# Table of surface energy and maximum atomic spin moment for films with (001) faces that contain cobalt

This page collects calculated surface energy and maximum atomic spin moment for 11 films with (001) faces that contain cobalt. The calculations were carried out in VASP 6.6.1 at the PBEsol level.

| crystal | crystal structure | film | surface energy (J/m²) | max. spin moment of an atom (μB) |
|---|---|---|---|---|
| Co2C(001) | Pnnm | 7.1 Å | 3.046 | 1.053 |
| Al2CoPt(001) | P2_1 | 14.2 Å | 2.400 | 0.554 |
| Mn2Co(001) | Fmmm | 18.0 Å | 3.294 | 1.924 |
| Co3Ni2Pt(001) | I4_1/amd | 10.5 Å | 2.837 | 1.920 |
| CrCoSi2(001) | P2_1 | 4.5 Å | 2.488 | 2.564 |
| Co6Ru(001) | C2/m | 16.4 Å | 3.140 | 1.811 |
| Co(001) | fcc | 12.2 Å | 2.919 | 1.819 |
| Fe2CoNi(001) | Cmcm | 4.0 Å | 2.311 | 2.849 |
| Co2Rh(001) | Immm | 7.7 Å | 2.570 | 1.785 |
| CoCu(001) | P2/m | 12.1 Å | 2.019 | 1.653 |
| Fe2Co(001) | Fmmm | 11.9 Å | 2.832 | 2.631 |

Between maximum atomic spin moment and surface energy, no clear connection can be made out for these crystals. Of all crystals in the table, CoCu(001) has the lowest surface energy (2.019 J/m²) and Mn2Co(001) the highest (3.294 J/m²).